A comparison of density and lattice parameter a in crystals with the spinel structure

The table gives calculated values of the density and lattice parameter a for 6 crystals with the spinel structure. The calculations were done in the unnamed plane-wave code with r2SCAN.

```
crystal   density (g/cm³)    a (Å)
Co2NiTe4            7.776  10.5481
Co2NiSe4            6.897   9.8252
Co2NiO4             6.212   8.0127
Co2NiS4             5.035   9.2996
MgIn2S4             4.029  10.8014
LiTi2O4             3.758   8.3835
```

Knowing the density of a crystal here does not say much about its lattice parameter a. The lattice parameter a ranges from 8.0127 Å for Co2NiO4 up to 10.8014 Å for MgIn2S4.